Table of mean nearest-neighbour distance and shear modulus for crystals that contain molybdenum

Listed here are the mean nearest-neighbour distance and shear modulus of 15 crystals that contain molybdenum. All values were obtained from PET-OMat-S calculations run in UPET 0.3.1.

```
crystal      structure  mean nearest-neighbour distance (Å)  shear modulus (GPa)
Rb4MoSe3S          R3m                               2.8635                 6.50
TiTaIrMo         F-43m                               2.7433               106.88
WMo7              P2/m                               2.7372               114.97
RhRu3W2Mo2          Pm                               2.7245                81.33
Al5RhMo2        P4/mmm                               2.7039                66.14
Ni2Pt2WMo3        Pmm2                               2.6940                98.97
Al3Mo3Si2Ge         C2                               2.5912               101.19
Mn3PdIrMo3          Pm                               2.5361                88.48
Ta2Co9Mo          R-3m                               2.4917               117.14
Ru3Mo3SiGe2        P-6                               2.4823                78.56
Zr2TaMoC4         C2/m                               2.2538               178.91
TaWMoN3             R3                               2.2037               176.10
ScMoC2        P6_3/mmc                               2.2022               141.10
W3Mo2N5           Amm2                               2.1876               133.22
TaWMo2N2          P4mm                               2.1766               145.33
```

Where a crystal has a larger mean nearest-neighbour distance than another, its shear modulus is in most cases lower. A counterexample is given by WMo7 and Ru3Mo3SiGe2. Although WMo7 has the larger mean nearest-neighbour distance (2.7372 Å against 2.4823 Å), a higher shear modulus is obtained for it (114.97 GPa against 78.56 GPa). The lowest shear modulus is obtained for Rb4MoSe3S (6.50 GPa) and the highest shear modulus for Zr2TaMoC4 (178.91 GPa). A mean shear modulus of 144.87 GPa is obtained for the 5 crystals that contain tantalum, compared with 91.05 GPa for the others.